We now look at 13 crystals that contain tellurium. Their minimum direct gaps, as given below, come from HSEsol calculations carried out in the unnamed plane-wave code. Before these calculations, the structures were relaxed with a different method, PBE+D3(BJ). Unlike the other columns, the mean atomic mass needs no calculation of the crystal. The formula fixes it.

```
crystal      structure  mean atomic mass (u)  minimum direct gap (eV)
CrTeO6              Pm                    34                      2.6
Mo2TeS3           P3m1                    69                      1.4
MoTeS           P6_3mc                    85                      1.8
MoTeS              R3m                    85                      1.8
Ga3In3TeSe5         Cm                    90                      1.1
In8Te2Se3S3       P3m1                    94                      0.8
Sb2Te2S            R3m                   106                      0.7
Ga3Tl3TeSe5         Cm                   112                      0.5
WTeS               R3m                   114                      2.0
InTe               R3m                   121                      0.8
BiSbTe2Se          R3m                   133                      0.2
Bi3SbTe6            Pm                   151                      0.5
Bi2Te3            R-3m                   160                      0.5
```

Among these crystals, CrTeO6 has the largest minimum direct gap, at 2.6 eV, and BiSbTe2Se the smallest minimum direct gap, at 0.2 eV. There is a general tendency for the mean atomic mass to be lower in crystals whose minimum direct gap is larger. An exception appears with WTeS and Ga3In3TeSe5. The mean atomic mass of WTeS is higher (114 u, against 90 u for Ga3In3TeSe5), even though WTeS has the larger minimum direct gap (2.0 eV, against 1.1 eV). If we separate out the 3 crystals that contain bismuth, their minimum direct gap averages 0.4 eV. For the rest, the average is 1.4 eV.

These calculations are silent on whether the crystals can be made in practice. Several of them may exist only on paper.